### Computed minimum optical phonon frequency and elastic constant C33 of selected crystals of space group I4/mmm

Using LAMMPS at the rigid-ion Morse level, we calculated the minimum optical phonon frequency and elastic constant C33 of 10 crystals of space group I4/mmm. The values are listed below.

| crystal | min. optical phonon at Γ (cm⁻¹) | C33 (GPa) |
|---|---|---|
| Ca4ZnO5 | −180.4 | 274 |
| CaZn2O3 | −100.3 | 278 |
| Mg4ZnO5 | 127.5 | 301 |
| Mg4MnO5 | 129.1 | 282 |
| Ba3Sn2O7 | 65.1 | 205 |
| Ba2SnO4 | 86.6 | 182 |
| Sr2TiO4 | 108.4 | 199 |
| Sr2SiO4 | 130.2 | 211 |
| Sr3Al2O6 | 81.0 | 202 |
| Mg5Zn2O7 | 90.2 | 303 |

No clear trend links the elastic constant C33 to the minimum optical phonon frequency in these results. For the 4 crystals that contain zinc, the mean minimum optical phonon frequency comes to −15.8 cm⁻¹. For all other crystals it is 100.1 cm⁻¹. Any negative entries in the phonon table should be read as imaginary frequencies. Where one appears, the structure is not stable in the form given.